# Calculated lattice parameter c, lattice parameter b and mean nearest-neighbour distance of crystals of space group P1 that contain selenium

In what follows, 9 crystals of space group P1 that contain selenium are compared by their lattice parameter c, lattice parameter b and mean nearest-neighbour distance, all calculated with PET-OMAD-S+D3(BJ) in UPET.

| crystal | c (Å) | b (Å) | mean nearest-neighbour distance (Å) |
|---|---|---|---|
| H2SeO3 | 5.735 | 4.96 | 1.2210 |
| GaAg2BTeSe3 | 6.403 | 5.95 | 2.2536 |
| ZnCu2SnSeS3 | 6.589 | 5.38 | 2.2863 |
| ZnCu2SnSe2S2 | 6.660 | 5.46 | 2.2990 |
| ZnCu2SnSe3S | 6.748 | 5.52 | 2.3132 |
| GaAg2BTe3Se | 6.828 | 6.06 | 2.3144 |
| SiGe3Se4S4 | 7.537 | 6.09 | 2.2334 |
| SiGeSe2S2 | 7.558 | 6.04 | 2.1977 |
| Si3GeSe4S4 | 7.565 | 5.99 | 2.1907 |

Where the lattice parameter b is larger, the lattice parameter c is usually larger too. An exception appears with GaAg2BTeSe3 and ZnCu2SnSe2S2. Although GaAg2BTeSe3 has the larger lattice parameter b (5.95 Å against 5.46 Å), its lattice parameter c of 6.403 Å is smaller than the 6.660 Å of ZnCu2SnSe2S2.

The 3 crystals that contain germanium have a mean lattice parameter b of 6.04 Å, the others one of 5.55 Å. Between H2SeO3 and SiGe3Se4S4 lies the full spread in lattice parameter b, from 4.96 Å to 6.09 Å.